The table below lists the band gaps of 6 crystals of space group Ama2, as I calculated them with r2SCAN in VASP 6.6.1. Before the calculations, the crystal structures had been relaxed with LDA. No calculation was needed for the mean atomic mass, since the formula fixes it.

```
crystal,mean atomic mass (u),band gap (eV)
Hg2GeSe4,112.81,0.00
In2TeS,97.32,0.00
Ga4Sb2AsP,78.54,0.39
Al4Sb2AsP,57.17,1.20
Sc2CdS4,47.22,2.14
Be2SiSnN4,27.61,2.90
```

I find that a higher mean atomic mass usually goes with a smaller band gap here.